### Calculated distance to the site's neighbours and substitution energy for hafnium-doped crystals that contain nickel

Calculated distance to the site's neighbours and substitution energy of 6 hafnium-doped crystals that contain nickel (PBEsol, the unnamed code).

| crystal | crystal structure | defect | mean distance to neighbours (Å) | substitution energy (eV) |
|---|---|---|---|---|
| NiSi2 | fluorite | Hf-doped, cell of 24 atoms | 2.60 | 2.81 |
| FeNi3 | Cu3Au type | Hf-doped, cell of 32 atoms | 2.56 | -1.10 |
| ZrNi2Si2 | I4/mmm | Hf-doped, cell of 25 atoms | 2.96 | 0.35 |
| Ti6Ni16Ge7 | Fm-3m | Hf-doped, cell of 29 atoms | 2.94 | -0.42 |
| ScNi2 | cubic Laves | Hf-doped, cell of 24 atoms | 2.85 | 0.09 |
| TiNiSi2 | Pmmm | Hf-doped, cell of 32 atoms | 2.69 | 0.42 |

The largest distance to the site's neighbours belongs to Hf-doped ZrNi2Si2, at 2.96 Å. The smallest distance to the site's neighbours belongs to Hf-doped FeNi3, at 2.56 Å. Here the distance to the site's neighbours says little about the substitution energy. The defects are neutral, and their energies refer to atoms exchanged with the pure elements.